VASP 6.6.1 was used with r2SCAN to calculate the band gap and lattice parameter a of the 6 crystals of space group P-43m that contain sulfur tabulated below. Mean atomic masses are included for reference and are derived from the formulae, not from the calculations.

| crystal | band gap (eV) | mean atomic mass (u) | a (Å) |
|---|---|---|---|
| Zn3HgS4 | 1.7 | 65.6 | 5.5205 |
| TaCu3S4 | 2.1 | 62.5 | 5.4953 |
| NbAg3S4 | 1.9 | 68.1 | 6.0450 |
| Be4Se3S | 3.1 | 38.1 | 5.0938 |
| Y4Sb2S3 | 0.2 | 77.3 | 6.7397 |
| VCu3S4 | 1.2 | 46.2 | 5.3755 |

Every crystal occupies the same position whether the table is ranked by mean atomic mass or by lattice parameter a. Y4Sb2S3 has the largest lattice parameter a of all entries, at 6.7397 Å. At the other end is Be4Se3S, with 5.0938 Å.